The rows hold 11 crystals that contain cobalt. Their density of states near the Fermi level, maximum atomic spin moment and degree of spin polarisation near the Fermi level are calculated values, obtained with PBE in VASP 6.6.1. The structures were relaxed beforehand with PBEsol. Mean atomic mass comes from the formula alone, not from the calculations.

```
crystal	structure	DOS within 0.2 eV of the Fermi level (states/eV per atom)	mean atomic mass (u)	max. spin moment of an atom (μB)	degree of spin polarisation (%)
TiCo6AgC2	P4/mmm	0.76	53.3	0.98	55
In2Co3Ag3Bi2	Pmm2	0.50	114.8	1.25	34
Co2NiPt	Cmmm	1.08	92.9	1.70	68
CoCuAu2	C2/m	0.95	129.1	1.74	71
Fe2Co5	C2/m	0.97	58.1	2.46	60
MnFeCo6	P4/mmm	1.46	58.0	2.55	14
Fe4Co3Ni	Cmmm	1.00	57.4	2.68	72
FeCo	CsCl type	0.75	57.4	2.73	59
FeCoNi2	Pmm2	0.71	58.0	2.75	57
Fe2CoNi3Pt2	Pmm2	0.63	92.1	2.95	45
MnFeCo3Pt3	R-3m	1.00	109.1	3.07	41
```

No clear link between degree of spin polarisation near the Fermi level and density of states near the Fermi level appears here. At the top for density of states near the Fermi level stands MnFeCo6, with 1.46 states/eV per atom. At the bottom stands In2Co3Ag3Bi2, with 0.50 states/eV per atom.